# Computed density and mean nearest-neighbour distance for crystals of two elements

The table lists the density and mean nearest-neighbour distance of 11 crystals of two elements, calculated with MS-PBEl in VASP. The mean atomic mass column followed directly from each formula and was not calculated.

| crystal | structure | density (g/cm³) | mean atomic mass (u) | mean nearest-neighbour distance (Å) |
|---|---|---|---|---|
| BeO | zinc blende | 2.97 | 13 | 1.66 |
| BeS | zinc blende | 2.34 | 21 | 2.12 |
| Ti3N2 | R-3m | 5.06 | 34 | 2.10 |
| NbO2 | P4_2/mnm | 5.83 | 42 | 2.01 |
| BAs | zinc blende | 5.13 | 43 | 2.08 |
| ZnS | zinc blende | 4.01 | 49 | 2.36 |
| AlCu4 | I4/m | 7.83 | 56 | 2.56 |
| VMo | CsCl type | 8.51 | 73 | 2.65 |
| HgS | zinc blende | 7.28 | 116 | 2.58 |
| HgSe | zinc blende | 7.77 | 140 | 2.69 |
| HgTe | zinc blende | 7.74 | 164 | 2.84 |

Crystals with a higher mean atomic mass mostly had a larger mean nearest-neighbour distance as well. NbO2 (mean atomic mass 42 u, mean nearest-neighbour distance 2.01 Å) and BeS (mean atomic mass 21 u, mean nearest-neighbour distance 2.12 Å) did not fit: the crystal with the higher mean atomic mass had the smaller mean nearest-neighbour distance. Across the table, the mean nearest-neighbour distance ranged from 1.66 Å for BeO to 2.84 Å for HgTe.